Calculated band gap, electron affinity and ionisation energy for films with (11-20) faces

Calculated band gap, electron affinity and ionisation energy of 16 films with (11-20) faces are collected in the table. All values were obtained with HSE06@PBE in GPAW. Structural relaxation had been carried out with r2SCAN before the present calculations.

```
crystal            crystal structure              film  band gap (eV)  electron affinity (eV)  ionisation energy (eV)
SiC(11-20)                  wurtzite   6.2 Å, H-capped            4.4                   1.463                    5.90
LuYO3(11-20)                    P3m1             7.3 Å            4.3                   1.514                    5.79
RbYS2(11-20)                    R-3m             8.2 Å            3.6                   1.582                    5.19
NaYS2(11-20)                    R-3m             5.9 Å            2.9                   2.303                    5.19
Mg2PCl(11-20)                  P-6m2             9.0 Å            2.7                   2.881                    5.54
SiGe(11-20)                 wurtzite  11.9 Å, H-capped            1.8                   3.020                    4.79
NaBiS2(11-20)                   R-3m            16.3 Å            2.3                   3.025                    5.28
MgPbSeS(11-20)                 P-6m2             3.9 Å            2.8                   3.126                    5.88
CdS(11-20)                  wurtzite             4.1 Å            3.3                   3.573                    6.85
AlInSbP(11-20)                  P3m1             8.5 Å            1.8                   3.604                    5.45
GaAlAs2(11-20)                  P3m1            16.0 Å            1.8                   3.693                    5.47
PbS(11-20)                    P6_3mc             6.2 Å            1.8                   3.709                    5.48
AgHF2(11-20)                    R-3m             7.4 Å            3.9                   3.789                    7.74
GeSn2Te2Se(11-20)               P3m1             6.4 Å            0.9                   4.042                    4.92
InAlN2(11-20)                    R3m             6.6 Å            2.0                   4.056                    6.04
CdPbSeS(11-20)                  P3m1             4.1 Å            1.4                   4.145                    5.58
```

The band gap mostly decreases as the electron affinity increases. AgHF2(11-20) departs from this trend. Its electron affinity is larger than that of SiGe(11-20) (3.789 eV against 3.020 eV), yet its band gap is larger (3.9 eV against 1.8 eV). SiC(11-20) has the largest band gap in the table, and GeSn2Te2Se(11-20) has the smallest band gap. The 3 crystals that contain yttrium have a mean band gap of 3.6 eV, compared with 2.4 eV for the others.